**Computed volume per atom and band gap for crystals of space group Immm**

Using SCAN in VASP, we calculated the volume per atom and band gap of 11 crystals of space group Immm, and the results are listed below. Unlike the other columns, the mean atomic mass comes straight from the formula rather than from the calculations.

```
crystal    volume per atom (Å³)  mean atomic mass (u)  band gap (eV)
LiC                        11.6                   9.5            3.8
SiSn3O8                    11.0                  42.7            2.2
SiGeSn2O8                  10.3                  38.8            2.2
K2PdO2                     17.0                  43.3            1.8
K2MgO2                     17.8                  26.9            1.5
K2ZnO2                     17.4                  35.1            0.8
Ba2CuO3                    16.9                  64.4            0.0
Nb2NiSi2                   14.1                  60.1            0.0
In3Sb2N                    23.3                 100.3            0.0
LiSi                       19.0                  17.5            0.0
In3As2N                    19.4                  84.7            0.0
```

Crystals with a larger band gap tend to have a smaller volume per atom, though there are exceptions. Counterexample: K2MgO2, band gap 1.5 eV, volume per atom 17.8 Å³, against Nb2NiSi2, band gap 0.0 eV, volume per atom 14.1 Å³. The band gap is larger for K2MgO2, the volume per atom larger.